## Calculated lattice parameter c, density and lattice thermal conductivity at 300 K of crystals of space group I4/mmm

The table lists the lattice parameter c, density and lattice thermal conductivity at 300 K of 7 crystals of space group I4/mmm, calculated with PET-OMAD-S in UPET.

| crystal | c (Å) | density (g/cm³) | lattice thermal conductivity at 300 K (W/(m K)) |
|---|---|---|---|
| Ca2ZnN2 | 12.4529 | 3.7 | 9 |
| Mg2ZnO3 | 12.6778 | 4.7 | 14 |
| Sr2ZnN2 | 12.6943 | 4.8 | 5 |
| Mg2CdO3 | 13.1976 | 5.3 | 5 |
| Na2HgO2 | 13.2997 | 6.0 | 4 |
| Sr2HgN2 | 13.4429 | 6.8 | 5 |
| Bi2SeO2 | 12.0701 | 9.7 | 2 |

The lattice thermal conductivity at 300 K ranges from 2 W/(m K) for Bi2SeO2 to 14 W/(m K) for Mg2ZnO3. A higher lattice thermal conductivity at 300 K tends to go with a lower density in this table. The tendency does not hold between Mg2ZnO3 and Ca2ZnN2: the lattice thermal conductivity at 300 K is 14 W/(m K) for Mg2ZnO3 and 9 W/(m K) for Ca2ZnN2, but the density is 4.7 g/cm³ for Mg2ZnO3 and 3.7 g/cm³ for Ca2ZnN2, so Mg2ZnO3 has the higher density. Averaged over the 3 crystals that contain zinc, the lattice thermal conductivity at 300 K is 9 W/(m K), compared with 4 W/(m K) for the rest.